## Mean nearest-neighbour distance and formation energy for a set of crystals of space group P-3m1 that contain sulfur

For this exercise we took 16 crystals of space group P-3m1 that contain sulfur and calculated their mean nearest-neighbour distance and formation energy with PBE, using Quantum ESPRESSO 7.5. The results are in the table. The column with the mean atomic mass was taken from the formulas, not from the calculations.

```
crystal	mean nearest-neighbour distance (Å)	mean atomic mass (u)	formation energy (eV/atom)
NaVS2	2.559	34.5	-1.03
Mg2ZnS3	2.585	35.0	-1.13
MgCu2SiS4	2.208	38.5	-0.37
TiCuS2	2.485	43.9	-0.90
NaCu4S4	2.310	45.0	-0.38
AlInCu2S4	2.241	49.6	-0.52
Ti2InS3	2.610	51.1	-1.11
Nb4BCS2	2.329	57.3	-0.89
Zr2InS3	2.728	65.6	-1.26
ZnSn2S3	2.765	66.5	-0.40
GeSn2S3	2.836	67.7	-0.34
CdSn2S3	2.849	74.3	-0.44
Hf2InS3	2.723	94.7	-1.17
Sn3Te2S	3.069	107.2	-0.31
Pb6SeS5	3.012	123.5	-0.56
Pb3Se2S	3.059	135.3	-0.56
```

Next we compared the mean atomic mass with the mean nearest-neighbour distance. Crystals with a higher mean atomic mass mostly had a larger mean nearest-neighbour distance as well, though not in every case. The trend breaks for AlInCu2S4 and NaVS2. Although the mean atomic mass of AlInCu2S4 is higher (49.6 u, compared with 34.5 u for NaVS2), the mean nearest-neighbour distance of AlInCu2S4 is smaller (2.241 Å, compared with 2.559 Å). For the series Ti2InS3 2.610 Å, Zr2InS3 2.728 Å, Hf2InS3 2.723 Å, we replaced one element by the next one down its group. The mean nearest-neighbour distance changed direction along the way.